Computed density of states near the Fermi level and change in volume per atom for point defects in crystals that contain silver

The following table gives the density of states near the Fermi level and change in volume per atom of 10 point defects in crystals that contain silver, as calculated with LDA in VASP.

```
crystal     crystal structure                                              defect  DOS within 0.4 eV of the Fermi level (states/eV per atom)  change in volume (%)
LiAg7                   Fm-3m                          Ni-doped, cell of 32 atoms                                                      0.314                -1.426
Al6CuAg                P4/mmm                          Fe-doped, cell of 32 atoms                                                      0.407                -1.197
BaZrAg2Sb4               P4mm                           W-doped, cell of 32 atoms                                                      0.430                -0.815
NiAg5Sn2                 Pmm2                                            12.5% Ge                                                      0.334                -0.507
Ag2F                CdI2 type                           O-doped, cell of 27 atoms                                                      0.117                -0.465
AlAg                  WC type  12.5% Si, −0.8% biaxial strain in the (0001) plane                                                      0.269                -0.177
Ag2Au2PdSb              P-4m2                                            12.5% Cd                                                      0.394                 0.501
In3Ag3Sn2                P3m1                          Pb-doped, cell of 32 atoms                                                      0.389                 1.050
SrAlAg2Sb                I4mm                          Ba-doped, cell of 25 atoms                                                      0.297                 1.218
Li2AlAg                 F-43m                          Pb-doped, cell of 32 atoms                                                      0.319                 2.517
```

The density of states near the Fermi level did not follow the change in volume per atom in any recognizable way among these crystals. The density of states near the Fermi level ranged from 0.117 states/eV per atom for O-doped Ag2F to 0.430 states/eV per atom for W-doped BaZrAg2Sb4.